For each of 8 crystals of three elements, the table lists the formation energy and Fermi velocity. These are computed values, obtained with SG4 as implemented in VASP 6.6.1.

```
crystal,structure,formation energy (eV/atom),mean Fermi velocity (×10⁵ m/s)
Sc2ZnGa,P4/mmm,-0.54,3.49
NbRuGe,P-6m2,-0.47,5.70
V2GeC,R3m,-0.59,3.18
Sc2AlGa,P4/mmm,-0.55,3.96
TaNbW2,Pmmm,-0.06,6.64
TaRuGe,P-6m2,-0.43,5.87
ScHfN2,R-3m,-2.02,8.82
ScTiN2,R-3m,-1.94,5.99
```

No crystal in the table exceeds the Fermi velocity of ScHfN2, which is 8.82 ×10⁵ m/s, and none falls below that of V2GeC, which is 3.18 ×10⁵ m/s. The formation energy does not follow the Fermi velocity in any clear way here.